# Calculated shear modulus, volume per atom, minimum direct gap and density for crystals that contain oxygen

Below are shear modulus, volume per atom, minimum direct gap and density of 7 crystals that contain oxygen. They come from PBE+D3(BJ) calculations run in CP2K.

| crystal | shear modulus (GPa) | volume per atom (Å³) | minimum direct gap (eV) | density (g/cm³) |
|---|---|---|---|---|
| BaHgO2 (R-3m) | 11.31 | 24.73 | 2.84 | 6.210 |
| Ge2N2O (Imm2) | 50.93 | 13.80 | 3.08 | 4.556 |
| Cu2O (Pn-3m) | 5.15 | 13.02 | 0.45 | 6.083 |
| LiAsO2 (R-3m) | 56.78 | 10.58 | 1.57 | 4.469 |
| MgGeO3 (R-3) | 94.67 | 10.09 | 3.59 | 4.769 |
| Mg3ZnO4 (Pm-3m) | 116.72 | 9.65 | 3.30 | 4.353 |
| Mg3ZnO4 (P4/mmm) | 115.37 | 9.64 | 3.42 | 4.354 |

Crystals with a higher shear modulus mostly have a lower density. The tendency does not hold for BaHgO2 and Cu2O. BaHgO2 has a higher shear modulus (11.31 GPa vs. 5.15 GPa). Its density is nonetheless higher (6.210 g/cm³ vs. 6.083 g/cm³). Averaged over the 3 crystals that contain magnesium, the shear modulus is 108.92 GPa. The remaining crystals give 31.04 GPa.